Mean nearest-neighbour distance and formation energy of crystals that contain indium from calculation

For 9 crystals that contain indium, the mean nearest-neighbour distance and formation energy given in the table were obtained from PET-OMat-S calculations performed with UPET 0.3.1.

| crystal | mean nearest-neighbour distance (Å) | formation energy (eV/atom) |
|---|---|---|
| In2BSbP2 (I4mm) | 2.360 | 0.456 |
| Ga5InP6 (Cm) | 2.393 | -0.373 |
| In2AsP (Cm) | 2.606 | -0.226 |
| In6Sb5N (P-4m2) | 2.727 | 0.061 |
| In8Ge2Sb4SeS (Amm2) | 2.730 | -0.149 |
| In2Pt3 (P6_3/mmc) | 2.771 | -0.483 |
| Ga3In5Te8 (C2) | 2.861 | -0.293 |
| NaEuInHg (P4/nmm) | 3.310 | -0.350 |
| Sr2LaIn (Heusler) | 3.677 | 0.024 |

The formation energy does not follow the mean nearest-neighbour distance in any evident way across this set. With mean nearest-neighbour distances of 2.360 Å and 2.393 Å, In2BSbP2 and Ga5InP6 are nearly alike in this respect, whereas their formation energies, 0.456 eV/atom and -0.373 eV/atom, are clearly not.

The 3 crystals that contain antimony have a mean formation energy of 0.123 eV/atom, while the remaining ones average -0.283 eV/atom. The formation energy ranges from -0.483 eV/atom for In2Pt3 to 0.456 eV/atom for In2BSbP2.

These calculations do not establish that all of the crystals can be made. Some of them exist only on paper.